# Results for crystals of space group P-43m: band gap and volume per atom

For 6 crystals of space group P-43m, the band gap and volume per atom were calculated with revPBE, using ABINIT. The results are given in the table below. Unlike the other columns, the mean atomic mass is not calculated but taken from the formula.

| crystal | band gap (eV) | mean atomic mass (u) | volume per atom (Å³) |
|---|---|---|---|
| GaAl3N4 | 3.190 | 26 | 11.1 |
| ScAl3N4 | 3.268 | 23 | 11.8 |
| Si5C3 | 0.000 | 22 | 12.8 |
| Al3BN4 | 3.413 | 18 | 9.4 |
| Si3C5 | 1.396 | 18 | 9.3 |
| AlB3N4 | 3.699 | 14 | 7.1 |

The volume per atom ranges from 7.1 Å³ for AlB3N4 to 12.8 Å³ for Si5C3. The volume per atom broadly follows the mean atomic mass: where the mean atomic mass is higher, the volume per atom is mostly larger too. One exception concerns GaAl3N4 and Si5C3. The mean atomic mass is higher for GaAl3N4 (26 u) than for Si5C3 (22 u), while the volume per atom of GaAl3N4, at 11.1 Å³, is smaller than that of Si5C3, at 12.8 Å³.

It should be noted that revPBE tends to give band gaps smaller than those measured. Since revPBE generally gives slightly larger volumes than those measured, the calculated densities are slightly low.